# Point defects in crystals that contain magnesium and their calculated change in volume per atom, maximum gap near the Fermi level and distance to the site's neighbours

The table below gives change in volume per atom, maximum gap near the Fermi level and distance to the site's neighbours for 12 point defects in crystals that contain magnesium. All values were obtained from r2SCAN calculations carried out in VASP.

| crystal | crystal structure | defect | change in volume (%) | max. gap near the Fermi level (eV) | mean distance to neighbours (Å) |
|---|---|---|---|---|---|
| MgBi2O6 | P4_2/mnm | 25% As | -6.742 | 1.0 | 1.86 |
| Mg2ZnO3 | P-6m2 | Al-doped, cell of 36 atoms | 0.095 | 2.5 | 1.88 |
| MgO | rock salt | Cu-doped, cell of 54 atoms | 0.110 | 3.7 | 2.13 |
| Mg3P2 | Pn-3m | 6.25% Se | 0.615 | 1.3 | 2.78 |
| KMgF3 | cubic perovskite | Rb-doped, cell of 35 atoms | 0.897 | 8.3 | 2.84 |
| Mg2ZnCdTe4 | Cm | 12.5% In | 1.258 | 1.1 | 2.95 |
| MgCd2Te2Se | P3m1 | Br-doped, cell of 24 atoms | 2.722 | 0.9 | 2.91 |
| MgZn4O5 | R3m | 25% Ga | 2.751 | 0.3 | 1.97 |
| MgZn2O3 | P3m1 | Y-doped, cell of 36 atoms | 3.275 | 1.4 | 2.16 |
| MgZnO2 | Cm | Y-doped, cell of 36 atoms | 3.493 | 2.6 | 2.14 |
| Mg7ZnO8 | P2/m | As-doped, cell of 32 atoms | 8.076 | 1.7 | 2.36 |
| MgMoO4 | P2/c | 6.25% P | 8.432 | 1.0 | 2.20 |

The largest maximum gap near the Fermi level in the table belongs to Rb-doped KMgF3 (8.3 eV), and the smallest to MgZn4O5 with 25% Ga (0.3 eV). The change in volume per atom does not follow the maximum gap near the Fermi level in any evident way here.